Elastic constant C33 and maximum zone-centre phonon frequency without LO shift of crystals of space group R-3m

Using UPET 0.3.1 with PET-OMAD-S, the elastic constant C33 and maximum zone-centre phonon frequency without LO shift were calculated for 7 crystals of space group R-3m. The table below shows what came out. The mean atomic mass is not a result of the calculations. It follows directly from the chemical formula.

```
crystal     C33 (GPa)  max. phonon at Γ, no LO shift (cm⁻¹)  mean atomic mass (u)
Zn3In2          49.95                                   203                  85.2
ZrSn3S8         81.66                                   322                  58.7
Ge4SeS3         95.18                                   249                  58.2
Zn4GaCdOs2     269.59                                   211                 103.0
Hf2BC          316.26                                   647                  95.0
ScTaC2         419.65                                   715                  62.5
TaNb4N5        459.70                                   606                  62.3
```

As a rule, crystals with a higher elastic constant C33 also have a higher maximum zone-centre phonon frequency without LO shift, though the rule does not hold in every case. One exception is given by Zn4GaCdOs2 and ZrSn3S8, with values of elastic constant C33 of 269.59 GPa and 81.66 GPa and values of maximum zone-centre phonon frequency without LO shift of 211 cm⁻¹ and 322 cm⁻¹. Here the crystal with the higher elastic constant C33, Zn4GaCdOs2, has the lower maximum zone-centre phonon frequency without LO shift.